**Crystals with the zinc-blende structure: minimum direct gap, density and lattice parameter a**

This table gives the minimum direct gap, density and lattice parameter a of 10 crystals with the zinc-blende structure as calculated with rSCAN in GPAW.

| crystal | minimum direct gap (eV) | density (g/cm³) | a (Å) |
|---|---|---|---|
| CdTe | 1.13 | 5.7 | 6.5413 |
| CdSe | 0.99 | 5.5 | 6.1227 |
| SiSn | 1.02 | 4.5 | 6.0095 |
| CdS | 1.50 | 4.8 | 5.8639 |
| LiBr | 5.56 | 2.9 | 5.8592 |
| HfC | 0.56 | 10.0 | 5.0268 |
| BeS | 6.17 | 2.4 | 4.8689 |
| GeC | 3.83 | 5.9 | 4.5700 |
| MgO | 4.34 | 2.8 | 4.5617 |
| AlN | 4.92 | 3.3 | 4.3691 |

In the minimum direct gap column, the top value is found for BeS and the bottom value for HfC, 6.17 eV and 0.56 eV respectively. The minimum direct gap and the density move mostly in opposite directions: a larger minimum direct gap usually goes with a lower density.

The tendency does not hold for GeC compared with SiSn. With 3.83 eV its minimum direct gap is larger than the 1.02 eV of SiSn, while its density of 5.9 g/cm³ is higher than 4.5 g/cm³. The series CdS 1.50 eV, CdSe 0.99 eV, CdTe 1.13 eV shows no steady trend in minimum direct gap as the changing element descends its group.